The table below lists the volume per atom and density of 10 crystals of space group P4mm, all calculated with LAK in VASP 6.6.1.

```
crystal     volume per atom (Å³)  density (g/cm³)
TiPbS3                      25.7             4.54
HfTaV2Ge2                   16.3            10.32
PbZrO3                      15.1             7.63
HfSnPb2O6                   14.2             9.45
Ti2SiPbO6                   14.1             5.03
Ti2SnPbO6                   14.0             6.13
Ti2GePbO6                   13.8             5.66
CoPdSiGe                    13.8             8.01
Ni2Ir2SiGe                  13.1            12.69
TiNbCr2N2                   11.1             6.77
```

- There is no clear pattern linking the volume per atom to the density in these data.
- Density is the mean atomic mass divided by the volume per atom. With mass in u and volume in Å³, multiply by 1.6605 to get g/cm³.
- HfSnPb2O6 and Ti2SiPbO6 have nearly the same volume per atom (14.2 Å³ and 14.1 Å³), but their density differs clearly: 9.45 g/cm³ against 5.03 g/cm³.